Computed mean nearest-neighbour distance and surface energy for films that contain iron

Calculated mean nearest-neighbour distance and surface energy (method CHGNet 0.3.0, code the chgnet package) are tabulated for 18 films that contain iron.

| crystal | crystal structure | film | mean nearest-neighbour distance (Å) | surface energy (J/m²) |
|---|---|---|---|---|
| FePd3(111) | Cu3Au type | 11.0 Å | 2.6498 | 0.9 |
| BaFeCoAs2(100) | I-4m2 | 5.8 Å | 2.5117 | 0.6 |
| FeSe(10-10) | NiAs type | 9.9 Å | 2.5046 | 0.3 |
| FeRu(110) | CsCl type | 6.3 Å | 2.5012 | 1.2 |
| AlFe(110) | CsCl type | 8.3 Å | 2.4883 | 1.2 |
| FeCu(11-20) | R-3m | 8.7 Å | 2.4764 | 1.4 |
| FeNi(110) | P4/mmm | 10.7 Å | 2.4763 | 1.4 |
| FeNi3(111) | Cu3Au type | 8.1 Å | 2.4653 | 1.3 |
| FeSb2(001) | Pnnm | 4.7 Å | 2.4642 | 0.6 |
| Fe3Sn(110) | Fm-3m | 4.2 Å | 2.4576 | 0.7 |
| FeCo3(110) | P4/mmm | 7.1 Å | 2.4162 | 1.5 |
| FeGe(10-10) | P6/mmm | 14.3 Å | 2.4158 | 1.0 |
| MnFe6(001) | C2/m | 11.3 Å | 2.4032 | 1.6 |
| Fe3Co2(0001) | R-3m | 4.1 Å | 2.3580 | 1.6 |
| FeNiB2(010) | Amm2 | 4.4 Å | 1.9504 | 1.7 |
| Fe2MoB4(001) | Immm | 18.8 Å | 1.9382 | 1.1 |
| FeB(001) | Pnma | 7.9 Å | 1.9246 | 1.7 |
| Fe2C(001) | Pnnm | 7.0 Å | 1.9106 | 1.8 |

Across the table, the surface energy largely falls as the mean nearest-neighbour distance rises. Compare FeCu(11-20) and FeGe(10-10): mean nearest-neighbour distance 2.4764 Å and 2.4158 Å, surface energy 1.4 J/m² and 1.0 J/m². Despite the larger mean nearest-neighbour distance, FeCu(11-20) has the higher surface energy. With almost equal mean nearest-neighbour distances, 2.5046 Å and 2.5012 Å, FeSe(10-10) and FeRu(110) still differ clearly in surface energy: 0.3 J/m² against 1.2 J/m². FePd3(111) has the largest mean nearest-neighbour distance in the table (2.6498 Å), and Fe2C(001) has the smallest mean nearest-neighbour distance (1.9106 Å).